## Elastic constant C33, band gap and elastic constant C44 across a set of crystals of space group I-4m2 that contain phosphorus

Each row of the table belongs to one of 8 crystals of space group I-4m2 that contain phosphorus and gives elastic constant C33, band gap and elastic constant C44, calculated with r2SCAN in the unnamed plane-wave code.

| crystal | C33 (GPa) | band gap (eV) | C44 (GPa) |
|---|---|---|---|
| AlGa2P3 | 140.32 | 1.905 | 70.4 |
| Ga3As2P | 124.98 | 1.377 | 64.0 |
| Al3As2P | 122.77 | 1.808 | 60.7 |
| Ga2CuPS2 | 121.73 | 0.779 | 56.6 |
| In3AsP2 | 92.80 | 0.682 | 43.0 |
| In5As2P3 | 91.59 | 0.616 | 42.5 |
| In5Sb2P3 | 80.75 | 0.195 | 35.6 |
| In5Bi2P3 | 73.53 | 0.000 | 27.7 |

Looking at the elastic constant C44 alone, the range runs from 27.7 GPa for In5Bi2P3 to 70.4 GPa for AlGa2P3. Ranking the crystals by elastic constant C44 gives the same sequence as ranking them by elastic constant C33, with no exception. In the series In5As2P3 42.5 GPa, In5Sb2P3 35.6 GPa, In5Bi2P3 27.7 GPa, one element is replaced by the next one down its group each time, and the elastic constant C44 decreases at each step.